# Table of volume per atom and density for crystals of space group R-3c

In this exercise we look at 11 crystals of space group R-3c. Their volume per atom and density were calculated with PET-MAD-S 1.6, using UPET, and are listed in the table. Only the formula is needed for the mean atomic mass, so it does not depend on the calculations.

| crystal | mean atomic mass (u) | volume per atom (Å³) | density (g/cm³) |
|---|---|---|---|
| CuAu2Sn3 | 135.6 | 21.63 | 10.4 |
| WO3 | 58.0 | 13.26 | 7.3 |
| LuBO3 | 46.8 | 11.27 | 6.9 |
| In2Se3 | 93.3 | 25.76 | 6.0 |
| RhF3 | 40.0 | 11.73 | 5.7 |
| InBO3 | 34.7 | 10.49 | 5.5 |
| Li2I3 | 78.9 | 30.29 | 4.3 |
| Sc2O3 | 27.6 | 11.66 | 3.9 |
| AlBO3 | 17.2 | 7.93 | 3.6 |
| AlF3 | 21.0 | 10.71 | 3.3 |
| Na2F3 | 20.6 | 13.58 | 2.5 |

At the top of the range of volume per atom is Li2I3 with 30.29 Å³. At the bottom is AlBO3 with 7.93 Å³. In most cases, a crystal with a higher mean atomic mass also has a larger volume per atom. Compare LuBO3 with Na2F3. The mean atomic mass of LuBO3 is higher (46.8 u against 20.6 u), while its volume per atom is smaller (11.27 Å³ against 13.58 Å³).